**Table of mean nearest-neighbour distance, density and formation energy for crystals that contain oxygen**

For 8 crystals that contain oxygen, the table gives the mean nearest-neighbour distance, density and formation energy as calculated with PBEsol+D3 in GPAW.

```
crystal    structure  mean nearest-neighbour distance (Å)  density (g/cm³)  formation energy (eV/atom)
KAuSeO6         P312                               1.9329            5.218                     -0.6363
TlO           I4/mmm                               2.2730            9.325                     -0.7181
Ba3GeO         Pm-3m                               2.8715            5.572                     -1.3623
InO           I4/mmm                               2.1844            6.094                     -1.3999
GaO           I4/mmm                               2.0223            5.141                     -1.6032
CaCdSn2O6         R3                               2.0876            6.207                     -2.0029
AlO           I4/mmm                               1.9262            2.785                     -2.3557
CaSnO3           R-3                               2.0971            5.208                     -2.4128
```

The density and the mean nearest-neighbour distance mostly rise together: crystals with a higher density usually show a larger mean nearest-neighbour distance. The tendency does not hold for CaCdSn2O6 and Ba3GeO. Although CaCdSn2O6 has a higher density (6.207 g/cm³, compared with 5.572 g/cm³), its mean nearest-neighbour distance is smaller: 2.0876 Å against 2.8715 Å.